# Films that contain antimony with their computed ionisation energy, band gap and electron affinity

The table below lists the ionisation energy, band gap and electron affinity of 8 films that contain antimony. All values were calculated with r2SCAN in VASP 6.6.1.

```
crystal	crystal structure	film	ionisation energy (eV)	band gap (eV)	electron affinity (eV)
GaSb(110)	zinc blende	6.6 Å	4.798	0.244	4.6
TiSbO3(11-20)	R3m	5.6 Å	3.919	0.495	3.4
Al2Ga3InSb6(010)	Cm	19.7 Å	4.800	0.757	4.0
Al3Ga3Sb2As4(010)	Cm	12.5 Å	4.910	0.857	4.1
In5Sb2AsP2(11-20)	R3m	8.7 Å	5.071	1.175	3.9
Al2InSb3(010)	Imm2	20.2 Å	4.932	0.839	4.1
NaSbO2(110)	C2/c	9.2 Å	4.201	2.214	2.0
AlIn2Sb3(100)	I-4m2	6.9 Å	4.880	0.346	4.5
```

As a rough rule in this set, the larger the band gap, the smaller the electron affinity, with some pairs breaking the pattern. A case that breaks the pattern is Al3Ga3Sb2As4(010). Its band gap of 0.857 eV is larger than the 0.495 eV of TiSbO3(11-20), and yet its electron affinity, at 4.1 eV, is larger than the 3.4 eV of TiSbO3(11-20).